This page gives calculated band gaps for 7 crystals of space group P3m1 that contain phosphorus. The calculations were done in ABINIT 10.8.3 at the LDA level. The structures used here come from an earlier relaxation with PBE. Keep in mind that the mean atomic mass is worked out from the formula alone.

```
crystal	mean atomic mass (u)	band gap (eV)
Al3InP4	39.96	1.4
AlGa2AsP2	50.55	1.1
AlIn2P3	58.26	0.8
Al3SbAsP	51.43	0.4
GaInSbP	84.32	0.0
AlGa2SbP2	58.36	0.0
Al3BiSbP	73.78	0.0
```

There is a rough trend that the mean atomic mass is lower where the band gap is larger. The trend breaks for AlIn2P3 and Al3SbAsP. AlIn2P3 has a band gap of 0.8 eV and Al3SbAsP one of 0.4 eV, yet the mean atomic mass is 58.26 u for AlIn2P3 and 51.43 u for Al3SbAsP, so higher for AlIn2P3. If we split the table, the 4 crystals that contain antimony average 0.1 eV in band gap, and the remaining ones 1.1 eV. With LDA, calculated band gaps usually come out below measured ones.